**Computed band gap and electron affinity for films with (11-20) faces**

Runs in VASP with r2SCAN+rVV10 gave the band gap and electron affinity of the 10 films with (11-20) faces listed in the table. The calculations started from structures already relaxed with PBEsol.

```
crystal               crystal structure                   film  band gap (eV)  electron affinity (eV)
SnPbTeS(11-20)                      R3m                  6.5 Å            0.4                     4.0
GaBiO3(11-20)                       R3c                 11.0 Å            2.7                     4.0
Al3Ga2AsP4(11-20)                   R3m                  3.9 Å            2.3                     3.7
MgZnSe2(11-20)                     P3m1                  8.2 Å            3.0                     3.4
Si2GeSn(11-20)                      R3m        8.2 Å, H-capped            1.4                     3.3
Ge3Sn(11-20)                        R3m        4.2 Å, H-capped            1.9                     3.1
KBiS2(11-20)                       R-3m                 10.2 Å            1.4                     3.1
BaHfN2(11-20)                       R3m                  9.1 Å            0.6                     2.4
Sc2CS(11-20)                       P3m1                  5.6 Å            1.3                     2.3
K3Ca3C3S2O7F3(11-20)                  –  8 Å, S at the surface            3.9                     1.9
```

In this table, knowing the band gap of a crystal said little about its electron affinity.